Calculated formation energy and volume per atom for crystals of space group C222

What you see in the table are the formation energy and volume per atom of 9 crystals of space group C222, calculated with PBE using VASP. We didn't compute the mean atomic mass. It is set by the formula of each crystal. One thing to remember about PBE is that its volumes are usually slightly too large and its densities slightly too low.

```
crystal,mean atomic mass (u),formation energy (eV/atom),volume per atom (Å³)
HfNb3O8,48.8,-2.6996,13.55
Al6Sb4AsP,62.9,-0.2528,27.34
ZrHf2TaO8,63.1,-3.2470,14.07
Al3In3As4P2,65.6,-0.3669,25.33
La3ScSi4Ge4,72.0,-0.5610,21.98
V2WGe6,80.2,-0.0736,15.05
Sc3Ge2SbTe4Se4,87.7,-0.7336,27.75
In8AuPd,122.2,-0.1573,25.34
AuBi8Sb,199.1,0.0833,32.37
```

The volume per atom spans from 13.55 Å³ for HfNb3O8 up to 32.37 Å³ for AuBi8Sb. Roughly speaking, the crystals that have the higher mean atomic mass are also the ones with the larger volume per atom, though there are exceptions. One pair that breaks the pattern is V2WGe6 and Al6Sb4AsP. The mean atomic mass of V2WGe6 is 80.2 u and that of Al6Sb4AsP is 62.9 u, yet the volume per atom of V2WGe6, 15.05 Å³, is smaller than the 27.34 Å³ of Al6Sb4AsP.